## Results for crystals that contain tin: mean nearest-neighbour distance, formation energy, density and effective electron mass

In the table I have put together the mean nearest-neighbour distance, formation energy, density and effective electron mass of 14 crystals that contain tin. I calculated every value myself in VASP 6.6.1 at the PBE level.

| crystal | mean nearest-neighbour distance (Å) | formation energy (eV/atom) | density (g/cm³) | electron mass (mₑ) |
|---|---|---|---|---|
| MgCd2SnSe4 (Pmm2) | 2.656 | -0.627 | 4.2 | 0.3 |
| SiSnSe4 (Fmm2) | 2.389 | -0.300 | 3.7 | 0.4 |
| SrHf2SnO6 (Pmm2) | 2.148 | -2.958 | 7.6 | 1.2 |
| Sn2Pb4P2O13 (Imm2) | 1.935 | -1.506 | 8.2 | 0.3 |
| HfSnPb2O6 (I4/m) | 2.202 | -1.995 | 9.6 | 0.3 |
| HfPt2SnS8 (C2/m) | 2.443 | -0.612 | 5.9 | 0.4 |
| CaZnSn2O6 (R3) | 2.087 | -1.878 | 5.6 | 0.2 |
| Si9Sn (I-4m2) | 2.400 | 0.063 | 2.8 | 0.3 |
| Ge6Sn3Te3SeS5 (P31m) | 2.721 | -0.209 | 5.1 | 0.3 |
| Cs2Sn2Br3Cl3 (P-4m2) | 3.095 | -1.397 | 3.7 | 0.2 |
| BaSrHfSnO6 (P4/n) | 2.209 | -2.816 | 7.2 | 0.4 |
| MgSnC2N4 (C2/m) | 1.521 | -0.221 | 3.4 | 0.3 |
| Al2SnO5 (P-1) | 1.897 | -2.401 | 4.8 | 0.3 |
| Hf2SiSnO8 (Pmmm) | 1.982 | -2.680 | 7.5 | 0.4 |

As far as I can see, the formation energy tends to be lower where the density is higher, with some exceptions. An example that breaks the pattern is Ge6Sn3Te3SeS5 compared with Cs2Sn2Br3Cl3. Its density (5.1 g/cm³) is higher than that of Cs2Sn2Br3Cl3 (3.7 g/cm³), and still its formation energy (-0.209 eV/atom) is higher than the -1.397 eV/atom of Cs2Sn2Br3Cl3. Likewise, Sn2Pb4P2O13 has a higher density than BaSrHfSnO6 (8.2 g/cm³ and 7.2 g/cm³), while the formation energy I calculated for Sn2Pb4P2O13, -1.506 eV/atom, is higher than the -2.816 eV/atom I got for BaSrHfSnO6. If I only take the 7 crystals that contain oxygen, the mean formation energy is -2.319 eV/atom. The other crystals give a mean of -0.472 eV/atom. Of all the crystals in the table, Si9Sn has the highest formation energy (0.063 eV/atom) and SrHf2SnO6 the lowest (-2.958 eV/atom).